**Volume per atom and formation energy for a set of crystals that contain carbon**

The values in the table below are the volume per atom and formation energy of 6 crystals that contain carbon, calculated with PBE using VASP.

```
crystal,structure,volume per atom (Å³),formation energy (eV/atom)
Si2GeC3,Imm2,11.312,0.4859
Si5SnC2,Amm2,16.081,0.3768
Zn4CBr4,I4/mmm,18.898,0.0231
NbVC2,Imma,10.216,-0.5000
ZrNb3C4,R-3m,11.663,-0.7058
Nb6CN2,P312,13.887,-0.7836
```

No crystal in the table has a formation energy above that of Si2GeC3, which is 0.4859 eV/atom, or below that of Nb6CN2, which is -0.7836 eV/atom. As far as this table goes, the volume per atom shows no clear dependence on the formation energy. If you separate out the 3 crystals that contain niobium, their mean formation energy is -0.6631 eV/atom, against 0.2953 eV/atom for the remaining ones.

PBE usually gives volumes slightly larger than measured, and so densities that are slightly too low.